Using the unnamed code with r2SCAN+rVV10, we calculated the distance to the site's neighbours, substitution energy and maximum atomic spin moment of 9 point defects in crystals that contain lead. The results are tabulated here.

| crystal | crystal structure | defect | mean distance to neighbours (Å) | substitution energy (eV) | max. spin moment of an atom (μB) |
|---|---|---|---|---|---|
| PbTe | rock salt | V-doped, cell of 32 atoms | 3.001 | 0.59 | 2.8 |
| Pb6Te2Se3S | P3m1 | In-doped, cell of 36 atoms | 2.988 | 0.62 | 0.2 |
| PbS | rock salt | Ni-doped, cell of 32 atoms | 2.924 | 1.63 | 1.4 |
| PbSe | rock salt | Cr-doped, cell of 54 atoms | 2.782 | 0.87 | 3.8 |
| PbO | Pbcm | Ag-doped, cell of 32 atoms | 2.195 | 3.27 | 0.3 |
| PbSb2O6 | P-31m | W-doped, cell of 54 atoms | 1.966 | -1.60 | 0.4 |
| PbO2 | Pa-3 | Al-doped, cell of 48 atoms | 1.950 | -3.43 | 0.5 |
| PbTiO3 | P4mm | Mn-doped, cell of 40 atoms | 1.886 | 4.38 | 2.5 |
| Ti3Pb2O8 | C2/m | Ga-doped, cell of 26 atoms | 1.843 | 0.54 | 0.4 |

The tabulated values show no consistent link between maximum atomic spin moment and substitution energy. Among the 5 crystals that contain oxygen, the mean maximum atomic spin moment is 0.8 μB. For all others it is 2.0 μB. Defect energies are for neutral defects, with atoms exchanged with the pure elements.